We ran r2SCAN calculations in VASP 6.6.1 for 9 crystals that contain indium. The table gives the resulting volume per atom and band gap for each of them.

```
crystal,structure,volume per atom (Å³),band gap (eV)
In8P3N5,P3m1,19.0,0.000
InCu,WC type,17.6,0.000
Li3In,Fm-3m,18.4,0.000
SrIn2Si2,I4/mmm,24.5,0.000
ScInN2,Pmmn,12.1,2.186
Sc2AlGa4InAs8,Pm,25.0,0.845
In2CdGeP4,I-42m,24.1,1.133
In3Au12Sb,Fmm2,18.7,0.000
Al2GaIn2SbAs4,Cm,26.2,0.839
```

In this table, the band gap and the volume per atom show no clear relation. The volume per atom is largest for Al2GaIn2SbAs4 (26.2 Å³) and smallest for ScInN2 (12.1 Å³).